Table of transverse speed of sound, Fermi velocity and lattice parameter a: crystals with the rock-salt structure

Using the unnamed code at the r2SCAN level, I obtained the transverse speed of sound, Fermi velocity and lattice parameter a of 9 crystals with the rock-salt structure, as listed below.

\begin{tabular}{lrrr}
\hline
crystal & transverse speed of sound (km/s) & mean Fermi velocity (×10⁵ m/s) & a (Å) \\
\hline
VN & 5.30 & 4.5 & 4.10 \\
TaB & 3.57 & 6.3 & 4.58 \\
CeS & 2.99 & 1.3 & 5.69 \\
ScSe & 2.98 & 6.6 & 5.46 \\
ThN & 2.77 & 7.4 & 5.17 \\
LaS & 2.76 & 7.3 & 5.89 \\
TaGe & 2.50 & 6.2 & 5.23 \\
YSe & 2.46 & 8.6 & 5.76 \\
LaSe & 2.32 & 6.8 & 6.11 \\
\hline
\end{tabular}

- The transverse speed of sound ranges from 2.32 km/s for LaSe up to 5.30 km/s for VN.
- Crystals with a higher transverse speed of sound mostly have a smaller lattice parameter a.
- The tendency does not hold for CeS and ThN: although the transverse speed of sound of CeS (2.99 km/s) is higher than that of ThN (2.77 km/s), the lattice parameter a of CeS (5.69 Å) is larger than that of ThN (5.17 Å).
- I find a steady fall in the transverse speed of sound as one element is replaced by the next heavier one in its group: ScSe 2.98 km/s, YSe 2.46 km/s, LaSe 2.32 km/s.